**Calculated band gap, ionisation energy and electron affinity of films that contain silicon**

The table lists the band gap, ionisation energy and electron affinity of 8 films that contain silicon, calculated with PBEsol+D3 in SIESTA 5.4.2. The crystal structures had been relaxed with PBEsol before these calculations.

```
crystal            crystal structure                     film  band gap (eV)  ionisation energy (eV)  electron affinity (eV)
SiO2(0001)                    P3_221                    9.1 Å          3.780                     8.4                     4.7
Si2GeN4(001)                  P2_1/m                   13.6 Å          3.096                     7.2                     4.1
SiC(110)                 zinc blende          4.6 Å, H-capped          2.577                     5.3                     2.7
SiGeO4(001)                   P2_1/c                    9.4 Å          2.470                     7.1                     4.6
MgSiN2(100)                   Pna2_1                   10.6 Å          2.251                     4.7                     2.4
Si3N4(0001)                   P6_3/m                    7.3 Å          1.755                     5.7                     4.0
Be3Si3SbP5(11-20)                  –  11 Å, Sb at the surface          0.210                     4.9                     4.6
Be3Si3AsP5(11-20)                  –  11 Å, As at the surface          0.165                     5.1                     5.0
```

SiO2(0001) has the highest ionisation energy (8.4 eV) and MgSiN2(100) the lowest (4.7 eV). There is a tendency for the band gap to be larger in crystals whose ionisation energy is higher. The trend is broken by Be3Si3AsP5(11-20) and MgSiN2(100). With 5.1 eV, Be3Si3AsP5(11-20) has a higher ionisation energy than MgSiN2(100) with 4.7 eV, but the band gap of Be3Si3AsP5(11-20) (0.165 eV) is smaller than that of MgSiN2(100) (2.251 eV).